### Maximum zone-centre phonon frequency without LO shift and volume per atom of crystals of space group R-3m that contain carbon

Below are 8 crystals of space group R-3m that contain carbon with their maximum zone-centre phonon frequency without LO shift and volume per atom. The values come from calculations with PET-OMat-S, run in UPET.

```
crystal   max. phonon at Γ, no LO shift (cm⁻¹)  volume per atom (Å³)
Ta4MoC5                                  637.3                11.066
W2SiC                                    642.6                13.066
ZrTa6C7                                  654.4                11.446
Al4C3                                    823.8                11.655
Na6SeC                                   396.8                27.637
Zr5Si2C3                                 589.8                15.654
HfTi6C7                                  705.1                10.557
Nb2C                                     626.9                14.411
```

The maximum zone-centre phonon frequency without LO shift is highest for Al4C3 (823.8 cm⁻¹) and lowest for Na6SeC (396.8 cm⁻¹). Crystals with a higher maximum zone-centre phonon frequency without LO shift mostly have a smaller volume per atom. Compare Al4C3 and Ta4MoC5. Al4C3 has a higher maximum zone-centre phonon frequency without LO shift, 823.8 cm⁻¹ against 637.3 cm⁻¹. Yet its volume per atom is larger, 11.655 Å³ against 11.066 Å³.